Volume per atom and isotopically pure lattice thermal conductivity at 300 K for a set of crystals with the antifluorite structure

The values below are calculated, not measured. They give the volume per atom and isotopically pure lattice thermal conductivity at 300 K of 10 crystals with the antifluorite structure, from PET-OMat-S runs in UPET. Note one point about the mean atomic mass. It is taken from the formula, not calculated.

```
crystal  mean atomic mass (u)  volume per atom (Å³)  lattice thermal conductivity at 300 K, single isotopes (W/(m K))
Be2C                     10.0                 6.778                                                            108.75
Li2S                     15.3                15.411                                                             11.91
Na2O                     20.7                14.551                                                              6.79
Na2S                     26.0                23.611                                                              4.52
Li2Se                    31.0                17.992                                                              9.26
K2S                      36.8                34.736                                                              3.06
Na2Se                    41.7                26.846                                                              3.46
Li2Te                    47.2                23.005                                                              7.43
Na2Te                    57.9                32.890                                                              2.87
Rb2S                     67.7                40.097                                                              1.90
```

Of all crystals here, Rb2S has the largest volume per atom. Its value is 40.097 Å³. The smallest volume per atom belongs to Be2C, with 6.778 Å³. The table shows a trend. When the volume per atom is larger, the isotopically pure lattice thermal conductivity at 300 K is mostly lower. Na2O and Li2Se are a counterexample. With 17.992 Å³ against 14.551 Å³, Li2Se has the larger volume per atom. But its isotopically pure lattice thermal conductivity at 300 K is higher: 9.26 W/(m K), against 6.79 W/(m K) for Na2O.